## Longitudinal speed of sound, maximum zone-centre phonon frequency without LO shift and elastic constant C44 of crystals of four elements

The table below lists the longitudinal speed of sound, maximum zone-centre phonon frequency without LO shift and elastic constant C44 of 16 crystals of four elements, calculated with PBEsol in VASP. Unlike the other columns, the mean atomic mass is taken from the formula rather than from the calculations.

```
crystal              longitudinal speed of sound (km/s)  max. phonon at Γ, no LO shift (cm⁻¹)  mean atomic mass (u)  C44 (GPa)
LaAl2BiO6 (Fm-3m)                                   7.0                                   787                  49.8        151
TaWMoN3 (R3)                                        6.9                                   560                  83.8        163
TiNbAl2Ru4 (P4/mmm)                                 6.6                                   367                  74.9        111
MgZn2CdO4 (R3m)                                     5.6                                   596                  41.4         25
ZnCu2GeS4 (I-42m)                                   5.5                                   367                  49.2         50
YTi2S4I (P4/mmm)                                    5.3                                   380                  55.0         15
ScCu2IN2 (P-6m2)                                    5.1                                   431                  54.5         31
LuScNi2Sb2 (R3m)                                    4.9                                   250                  96.8         73
Cu2ZnSnSe4 (I-42m)                                  4.2                                   223                  78.4         35
MgHgGe2As4 (I-4)                                    4.1                                   292                  83.7         35
Al3GaIn2Sb6 (P3m1)                                  4.1                                   318                  92.6         20
CdPbSeS (R3m)                                       3.7                                   203                 107.7         31
NaSbTeSe (R3m)                                      3.4                                   178                  87.8         19
ZnHg3Se2S2 (P3m1)                                   3.3                                   274                 111.2         15
CsKCdSe2 (P-4m2)                                    3.0                                   144                  88.5          6
ZrCdAu6Se6 (R3)                                     1.8                                   235                 132.8         15
```

On the whole, longitudinal speed of sound increases along with elastic constant C44: where the elastic constant C44 is higher, the longitudinal speed of sound is usually higher too. A counterexample is given by CdPbSeS and YTi2S4I. Although CdPbSeS has the higher elastic constant C44 (31 GPa against 15 GPa), a lower longitudinal speed of sound is obtained for it (3.7 km/s against 5.3 km/s). In terms of elastic constant C44, TaWMoN3 comes out on top with 163 GPa, and CsKCdSe2 at the bottom with 6 GPa.